### Calculated band gap, Debye temperature and shear modulus of crystals of space group F-43m

The following table gives calculated values for 6 crystals of space group F-43m. The band gap, Debye temperature and shear modulus were computed with LDA, and all runs were performed with the unnamed code.

```
crystal,band gap (eV),elastic Debye temperature (K),shear modulus (GPa)
MgZnIn4O8,1.70,449,63.08
Si7SnC8,1.40,970,168.81
MgZnAl4O8,4.71,799,106.91
Si7Ge8Sn,0.35,420,54.35
MnCoRhGe,0.00,411,78.97
TiNi5,0.00,542,113.19
```

Crystals with a higher Debye temperature tend to have a higher shear modulus as well, although the relation is not strict. This does not hold for MgZnIn4O8 and MnCoRhGe. The Debye temperature is 449 K for MgZnIn4O8 and 411 K for MnCoRhGe, while the shear modulus is 63.08 GPa and 78.97 GPa, so the shear modulus of MgZnIn4O8 is lower. Among all entries, the shear modulus is highest for Si7SnC8, with 168.81 GPa, and lowest for Si7Ge8Sn, with 54.35 GPa.

As a rule, LDA yields band gaps that are smaller than measured ones. These calculations leave open whether all of the crystals can actually be made, and some of them have so far existed only on paper.